### Calculated effective hole mass, volume per atom and density of crystals of space group Pnma

For 11 crystals of space group Pnma I computed the effective hole mass, volume per atom and density with rev-vdW-DF2. The calculations were carried out in VASP, and the table summarizes the results.

| crystal | hole mass (mₑ) | volume per atom (Å³) | density (g/cm³) |
|---|---|---|---|
| In2SeS | 0.16 | 28.51 | 4.960 |
| SnSe | 0.25 | 27.35 | 6.001 |
| AsSI | 0.51 | 27.06 | 4.784 |
| SbSCl | 0.67 | 25.02 | 4.187 |
| As2Se3 | 0.33 | 24.31 | 5.284 |
| P2S3 | 0.64 | 19.98 | 2.629 |
| HgO | 1.28 | 16.66 | 10.796 |
| GeO | 0.52 | 16.11 | 4.567 |
| MgGeO2 | 0.95 | 13.67 | 3.916 |
| MoO3 | 1.67 | 12.77 | 4.679 |
| AsPO4 | 4.14 | 12.52 | 3.754 |

The calculated effective hole mass is smallest for In2SeS, with 0.16 mₑ, and largest for AsPO4, with 4.14 mₑ. As a rule, though not without exception, a crystal with a larger effective hole mass has a smaller volume per atom here. This does not hold for SbSCl and GeO. Although SbSCl has the larger effective hole mass (0.67 mₑ against 0.52 mₑ), its volume per atom (25.02 Å³) is larger than that of GeO (16.11 Å³). A similar effective hole mass does not imply a similar volume per atom here. The effective hole mass of AsSI is 0.51 mₑ and that of GeO is 0.52 mₑ, but their volumes per atom are 27.06 Å³ and 16.11 Å³.